Results for films that contain tantalum: surface energy and work function

Listed below are 11 films that contain tantalum with their surface energy and work function. All values were calculated with LDA, using SIESTA.

```
crystal        crystal structure    film  surface energy (J/m²)  work function (eV)
TaC(001)               rock salt   4.5 Å                    2.3               3.480
HfTaC2(110)               P4/mmm   9.0 Å                    2.0               3.674
YTaC2(10-10)                R-3m   5.6 Å                    3.5               3.747
Ta2VC3(001)                 Immm   9.1 Å                    4.1               3.869
TaMoC2(11-20)              P-6m2   8.8 Å                    3.6               3.946
Ta2VCN2(010)                Amm2  13.4 Å                    4.1               4.055
TaN(10-10)             NiAs type   7.6 Å                    2.8               4.303
TaMoN2(10-10)              P-3m1   9.9 Å                    2.6               4.319
HfTaSi4(100)                Pmma   5.4 Å                    1.8               4.563
TaV2W3(010)                 Cmmm   6.7 Å                    3.5               4.761
TaW2(001)                   Fmmm   6.7 Å                    3.9               4.775
```

The surface energy and the work function show no obvious connection here. The 3 crystals that contain vanadium have a mean surface energy of 3.9 J/m². The others average 2.8 J/m².